### Calculated formation energy, transverse speed of sound, maximum zone-centre phonon frequency without LO shift and Young's modulus for crystals that contain tungsten

11 crystals that contain tungsten. Columns: formation energy, transverse speed of sound, maximum zone-centre phonon frequency without LO shift and Young's modulus. Values calculated with PET-OMAD-S, run in UPET.

| crystal | formation energy (eV/atom) | transverse speed of sound (km/s) | max. phonon at Γ, no LO shift (cm⁻¹) | Young's modulus (GPa) |
|---|---|---|---|---|
| Nb3WMo3 (R3m) | 0.33 | 1.8 | 233.10 | 93 |
| NbWAsP3 (Cm) | −0.56 | 3.5 | 415.07 | 247 |
| TaW2Si3 (Cm) | −0.32 | 3.2 | 457.19 | 301 |
| W3Si4 (I4/mmm) | −0.37 | 3.7 | 415.46 | 375 |
| TaVWP3 (Cm) | −0.82 | 3.5 | 444.10 | 309 |
| AlCuW (Imma) | −0.08 | 3.0 | 543.70 | 261 |
| MgW2 (cubic Laves) | 0.50 | 2.6 | 250.68 | 219 |
| TiNbWSi6 (P2) | −0.58 | 4.3 | 401.26 | 298 |
| Ti3W3Si4 (Amm2) | −0.60 | 3.5 | 486.80 | 288 |
| VW2Si4Ge2 (C2/m) | −0.34 | 4.0 | 390.37 | 354 |
| TaAgW3 (Cm) | 0.29 | 2.1 | 190.03 | 205 |

Crystals with a higher transverse speed of sound mostly have a lower formation energy. VW2Si4Ge2 vs TaVWP3: the transverse speed of sound of VW2Si4Ge2 is higher (4.0 km/s vs 3.5 km/s), its formation energy higher (−0.34 eV/atom vs −0.82 eV/atom). Contrary to the trend. Range of formation energy: from −0.82 eV/atom for TaVWP3 to 0.50 eV/atom for MgW2. Averaged over the 5 crystals that contain silicon, the formation energy is −0.44 eV/atom. Over the rest it is −0.06 eV/atom.

The results do not establish that all these crystals can be prepared. Several may exist only on paper.